This table gives the ionisation energy, electron affinity and minimum direct gap of 8 films with (11-20) faces. Every value was computed with PW91 using VASP 6.6.1. Before the calculations, each structure was relaxed with PBE.

```json
[
  {"crystal": "TiSiC2(11-20)", "crystal structure": "P3m1", "film": "8.0 Å", "ionisation energy (eV)": 4.166, "electron affinity (eV)": 3.5, "minimum direct gap (eV)": 0.71},
  {"crystal": "GaInSbAs(11-20)", "crystal structure": "R3m", "film": "6.6 Å", "ionisation energy (eV)": 4.812, "electron affinity (eV)": 4.5, "minimum direct gap (eV)": 0.48},
  {"crystal": "Si2Sn(11-20)", "crystal structure": "P3m1", "film": "6.2 Å, H-capped", "ionisation energy (eV)": 4.870, "electron affinity (eV)": 3.4, "minimum direct gap (eV)": 1.48},
  {"crystal": "SiC2(11-20)", "crystal structure": "P3m1", "film": "5.9 Å", "ionisation energy (eV)": 5.129, "electron affinity (eV)": 4.7, "minimum direct gap (eV)": 0.53},
  {"crystal": "Ga2CS(11-20)", "crystal structure": "R3m", "film": "7.0 Å", "ionisation energy (eV)": 5.245, "electron affinity (eV)": 4.3, "minimum direct gap (eV)": 1.11},
  {"crystal": "Hg2PBr(11-20)", "crystal structure": "R3m", "film": "6.5 Å", "ionisation energy (eV)": 5.819, "electron affinity (eV)": 4.0, "minimum direct gap (eV)": 1.86},
  {"crystal": "LiAlO2(11-20)", "crystal structure": "R-3m", "film": "12.7 Å", "ionisation energy (eV)": 5.902, "electron affinity (eV)": 2.3, "minimum direct gap (eV)": 3.58},
  {"crystal": "LiNbO3(11-20)", "crystal structure": "R3c", "film": "10.4 Å", "ionisation energy (eV)": 6.741, "electron affinity (eV)": 3.6, "minimum direct gap (eV)": 3.15}
]
```

SiC2(11-20) has the largest electron affinity in the table, at 4.7 eV, and LiAlO2(11-20) the smallest, at 2.3 eV. In general, a larger electron affinity goes with a smaller minimum direct gap in this table. For Hg2PBr(11-20) (electron affinity 4.0 eV, minimum direct gap 1.86 eV) and TiSiC2(11-20) (electron affinity 3.5 eV, minimum direct gap 0.71 eV), the tendency fails: the larger electron affinity belongs to Hg2PBr(11-20), yet its minimum direct gap is larger.